# Calculated volume per atom and density of crystals that contain boron

This table gives the volume per atom and density of 10 crystals that contain boron, as obtained from PBE calculations carried out in VASP. No calculation is needed for the mean atomic mass, which follows from the formula.

| crystal | structure | volume per atom (Å³) | density (g/cm³) | mean atomic mass (u) |
|---|---|---|---|---|
| BN | P4_322 | 6.5 | 3.17 | 12.4 |
| B2Te | Cmmm | 17.3 | 4.78 | 49.7 |
| Ga3B2As | P6/mmm | 15.5 | 5.46 | 51.0 |
| RhB4 | Pm-3m | 8.5 | 5.70 | 29.2 |
| BSe | P6_3/mmc | 13.3 | 5.60 | 44.9 |
| B6C | R-3m | 7.8 | 2.34 | 11.0 |
| YB6 | Pm-3m | 9.8 | 3.71 | 22.0 |
| GaB2 | Immm | 11.7 | 4.34 | 30.4 |
| B3F2 | P6_3/mmc | 9.2 | 2.55 | 14.1 |
| AlBP2 | I-42d | 15.8 | 2.62 | 24.9 |

The volume per atom ranges from 6.5 Å³ for BN to 17.3 Å³ for B2Te. In most cases, a larger volume per atom goes together with a higher mean atomic mass.

YB6 is an exception to this trend: its volume per atom is larger than that of RhB4 (9.8 Å³ against 8.5 Å³), yet its mean atomic mass is lower (22.0 u against 29.2 u). Although the volume per atom of Ga3B2As (15.5 Å³) is close to that of AlBP2 (15.8 Å³), the two differ clearly in mean atomic mass, with 51.0 u and 24.9 u.